**Table of density and volume per atom for crystals of space group P4/mmm**

The table lists the density and volume per atom of 11 crystals of space group P4/mmm, calculated with PET-OMat-S in UPET 0.3.1. Mean atomic masses in the table follow from the formulas and are not outputs of the calculations.

```
crystal    density (g/cm³)  mean atomic mass (u)  volume per atom (Å³)
Al4CoNi               4.12                    38                  15.2
InCu                  8.41                    89                  17.6
Au4BN2Cl             10.97                   108                  16.3
Hf3Mn                12.93                   148                  19.0
LiBiS2                5.33                    70                  21.8
NbAl                  5.86                    60                  17.0
Al3RhRu2              7.89                    64                  13.5
Mg6CdFeO8             4.38                    28                  10.5
IrMoO6                5.82                    48                  13.7
NbCrN2                7.08                    43                  10.1
CaLa                  3.75                    89                  39.6
```

Of all entries, the largest volume per atom belongs to CaLa (39.6 Å³) and the smallest volume per atom to NbCrN2 (10.1 Å³). On the whole, the mean atomic mass increases with the volume per atom, though the trend admits exceptions.

LiBiS2 has a larger volume per atom than Au4BN2Cl (21.8 Å³ against 16.3 Å³), yet its mean atomic mass is lower, at 70 u against 108 u. The tendency is also broken by Al4CoNi and Al3RhRu2, since the larger volume per atom belongs to Al4CoNi (15.2 Å³, against 13.5 Å³ for Al3RhRu2) while Al4CoNi has the lower mean atomic mass (38 u, against 64 u).